# Table of density and volume per atom for crystals that contain sulfur

For this table I ran UPET 0.3.1 with PET-OMAD-S on 14 crystals that contain sulfur and took their density and volume per atom from the output.

```
crystal,structure,density (g/cm³),volume per atom (Å³)
SnPbSeS,C2,6.945,26.119
Pb4Se3S,Pmmm,8.206,27.767
GaCd2AgS4,Pmn2_1,4.825,22.828
Sn2Pb2SeS3,Fmm2,6.719,25.548
GaAgHg2S4,Pmn2_1,6.364,23.061
Pb4Se3S,Imma,8.204,27.774
Cd5Te4S,R3m,5.694,32.212
ZnAu2SiS4,I-42m,6.378,20.035
Cd2Ag4GeSnS8,Pm,4.982,22.998
SnPbS4,I-4,4.566,27.529
Cs3AuS,P6_3/mmc,4.287,48.626
V2S5,I4/mmm,2.206,28.197
ReMoTe2S2,Imm2,7.783,21.389
Zn4SeS3,Cm,4.535,19.986
```

There is no pattern I can make out linking volume per atom to density for these crystals. The density follows from the mean atomic mass over the volume per atom, times 1.6605 to go from u per Å³ to g/cm³. The volume per atom ranges from 19.986 Å³ for Zn4SeS3 up to 48.626 Å³ for Cs3AuS. Pb4Se3S (Imma) and V2S5 have nearly the same volume per atom (27.774 Å³ and 28.197 Å³), but their densities differ clearly: 8.204 g/cm³ and 2.206 g/cm³.